Films with (11-20) faces: electron affinity, ionisation energy, mean nearest-neighbour distance and band gap

I calculated the electron affinity, ionisation energy, mean nearest-neighbour distance and band gap of 8 films with (11-20) faces with LDA, using GPAW, and the table lists the results.

```
crystal          crystal structure   film  electron affinity (eV)  ionisation energy (eV)  mean nearest-neighbour distance (Å)  band gap (eV)
GaP(11-20)                wurtzite  5.7 Å                    4.87                   5.859                                2.327            1.0
GaInSb2(11-20)                P3m1  4.4 Å                    4.04                   5.253                                2.614            1.2
GaAlAs2(11-20)                 R3m  4.0 Å                    3.97                   5.625                                2.380            1.7
CaBe2As2(11-20)              P-3m1  5.7 Å                    3.70                   4.380                                2.337            0.7
AlBAs2(11-20)                  R3m  5.5 Å                    4.04                   4.485                                2.069            0.4
NaYF4(11-20)                  R-3m  5.7 Å                    1.97                   7.958                                2.160            6.0
KScO2(11-20)                  R-3m  7.9 Å                    1.40                   4.073                                2.166            2.7
InAs(11-20)               wurtzite  4.3 Å                    3.82                   5.477                                2.551            1.7
```

The band gap ranges from 0.4 eV for AlBAs2(11-20) to 6.0 eV for NaYF4(11-20). Where one crystal has a larger band gap than another, its electron affinity is usually smaller.

The electron affinity of GaInSb2(11-20) is larger than that of CaBe2As2(11-20) (4.04 eV against 3.70 eV), even though GaInSb2(11-20) has the larger band gap (1.2 eV against 0.7 eV). Taking only the 4 crystals that contain arsenic, I get a mean band gap of 1.1 eV. For the rest the mean is 2.7 eV.